8 crystals with the fluorite structure were calculated with WC in FLEUR MaX-R8.1. The table gives their band gaps. The calculations used structures previously relaxed with LDA. Mean atomic mass needs no calculation. The formula fixes it.

\begin{tabular}{lrr}
\hline
crystal & band gap (eV) & mean atomic mass (u) \\
\hline
PbF2 & 4.306 & 81.7 \\
HfO2 & 3.763 & 70.2 \\
RuSi2 & 0.000 & 52.4 \\
SnF2 & 3.105 & 52.2 \\
CdF2 & 3.136 & 50.1 \\
CoSi2 & 0.000 & 38.4 \\
NiSi2 & 0.000 & 38.3 \\
CaF2 & 7.604 & 26.0 \\
\hline
\end{tabular}

Averaged over the 3 crystals that contain silicon, the band gap is 0.000 eV. The remaining entries average 4.383 eV. Knowing the band gap of an entry says little about its mean atomic mass in this table.